**Table: band gap and maximum atomic spin moment for crystals of space group I-4m2 that contain oxygen**

In this table you will find 9 crystals of space group I-4m2 that contain oxygen. I computed their band gap and maximum atomic spin moment with r2SCAN+rVV10, running VASP. I should add that the structures themselves were relaxed earlier with PBEsol, not with the method used for these values.

```
crystal    band gap (eV)  max. spin moment of an atom (μB)
TaVO4              0.000                             1.861
TiNbO4             0.000                             0.470
HfVO4              0.000                             1.077
Zn2CuO3            0.000                             0.610
NbFeO4             1.397                             3.987
TaFeO4             1.962                             3.998
FeSbO4             2.308                             4.007
LaGdAs2O8          4.372                             6.755
LaGdP2O8           4.751                             6.754
```

Where the band gap is larger, the maximum atomic spin moment is mostly larger as well. Compare LaGdP2O8 and LaGdAs2O8. The band gap is 4.751 eV for LaGdP2O8 and 4.372 eV for LaGdAs2O8, the maximum atomic spin moment 6.754 μB and 6.755 μB. Here the crystal with the larger band gap has the smaller maximum atomic spin moment, contrary to the trend. At one end of the range in maximum atomic spin moment stands LaGdAs2O8 with 6.755 μB, at the other TiNbO4 with 0.470 μB.